Computed shear modulus, volume per atom and longitudinal speed of sound of crystals that contain cadmium

Below are shear modulus, volume per atom and longitudinal speed of sound of 8 crystals that contain cadmium, calculated with SevenNet-0 using SevenNet 0.13.0.

| crystal | structure | shear modulus (GPa) | volume per atom (Å³) | longitudinal speed of sound (km/s) |
|---|---|---|---|---|
| Zn2Cd2SeS3 | P3m1 | 17.4 | 23.918 | 4.17 |
| In2CdAg5 | I4/mmm | 10.5 | 19.490 | 3.07 |
| K2ZnCdF6 | P4/mmm | 24.0 | 16.116 | 4.88 |
| TaVCdO6 | Cm | 39.2 | 13.115 | 4.95 |
| Mg2Zn3CdO6 | Cm | 36.9 | 13.052 | 5.90 |
| Mg2Zn3CdO6 | P31m | 38.0 | 13.019 | 5.94 |
| Mg3Zn4CdO8 | Pm | 39.1 | 12.842 | 6.09 |
| Mg3CdH8 | Cmmm | 17.5 | 10.208 | 5.04 |

Of all entries, Mg3Zn4CdO8 has the highest longitudinal speed of sound (6.09 km/s) and In2CdAg5 the lowest (3.07 km/s). As a rule, the entries with a larger volume per atom are those with a lower longitudinal speed of sound. Compare Mg2Zn3CdO6 (P31m) with Mg3CdH8. Mg2Zn3CdO6 (P31m) has the larger volume per atom, 13.019 Å³ against 10.208 Å³, and still its longitudinal speed of sound of 5.94 km/s is higher than the 5.04 km/s of Mg3CdH8. For the 4 entries that contain magnesium, the mean longitudinal speed of sound comes to 5.74 km/s, while the rest come to 4.27 km/s. Calculations of this kind do not show whether all of these crystals can be made, and some exist only on paper.